We begin with a table of 9 crystals that contain titanium. It shows the volume per atom, density of states near the Fermi level, Fermi velocity and density of each crystal, calculated in GPAW with PBE.

```
crystal,volume per atom (Å³),DOS within 0.2 eV of the Fermi level (states/eV per atom),mean Fermi velocity (×10⁵ m/s),density (g/cm³)
TiW (P2_1/m),16.27,1.220,3.23,11.83
TiFeCoPt (P4mm),13.67,0.912,2.12,10.86
TiWC2 (P-6m2),10.62,0.682,2.56,10.00
TiAlCoPt (P4mm),14.05,0.874,2.82,9.72
TiTaGe2 (R-3m),17.81,0.616,3.98,8.72
TiTaSiGe (Cm),16.05,0.500,4.38,8.52
TiMoN (R3m),12.30,0.565,3.64,7.10
TiNbGe2 (R-3m),17.78,0.658,3.35,6.68
ZrTiN2 (R-3m),10.84,0.408,6.65,6.40
```

The density ranges from 6.40 g/cm³ for ZrTiN2 to 11.83 g/cm³ for TiW. The table suggests a connection between density and density of states near the Fermi level. Crystals with a higher density usually show a higher density of states near the Fermi level as well. Not every crystal fits this picture. For TiTaSiGe the density is 8.52 g/cm³, which is higher than the 6.68 g/cm³ of TiNbGe2, but for TiNbGe2 the density of states near the Fermi level is 0.658 states/eV per atom, and that of TiTaSiGe, 0.500 states/eV per atom, is lower.